## Crystals that contain aluminium, mean nearest-neighbour distance and effective electron mass

I calculated the mean nearest-neighbour distance and effective electron mass of 10 crystals that contain aluminium with PBE+D3 in CP2K 2026.2, and the table below lists the results. I took the mean atomic mass from the formula, not from the calculations.

```
crystal      structure  mean nearest-neighbour distance (Å)  mean atomic mass (u)  electron mass (mₑ)
Al3InSb2As2       Pmm2                                2.576                 73.64                0.07
Al3GaSb2As2         Pm                                2.532                 68.00                0.08
Al3Sb2As          P3m1                                2.577                 66.56                0.10
Al4SbAs3          Amm2                                2.500                 56.81                0.12
Al3Ga2Sb4As       Imm2                                2.630                 78.24                0.15
AlGa3O6             R3                                1.920                 33.21                0.26
AlGa2P3           P3m1                                2.371                 43.23                0.40
GaAlP2           P-4m2                                2.370                 39.66                0.45
K2NaAlF6         Fm-3m                                2.098                 24.22                0.54
NaAlS2        I4_1/amd                                2.372                 28.52                0.57
```

- The effective electron mass of NaAlS2, 0.57 mₑ, is the largest effective electron mass here, while that of Al3InSb2As2, 0.07 mₑ, is the smallest effective electron mass.
- As a rough rule, a higher mean atomic mass comes with a smaller effective electron mass in these crystals.
- I note Al3Ga2Sb4As as an exception. Against Al3GaSb2As2, it has the higher mean atomic mass (78.24 u against 68.00 u), while its effective electron mass is larger (0.15 mₑ against 0.08 mₑ).
- Taking only the 5 crystals that contain antimony, I get a mean effective electron mass of 0.10 mₑ. The others give 0.44 mₑ.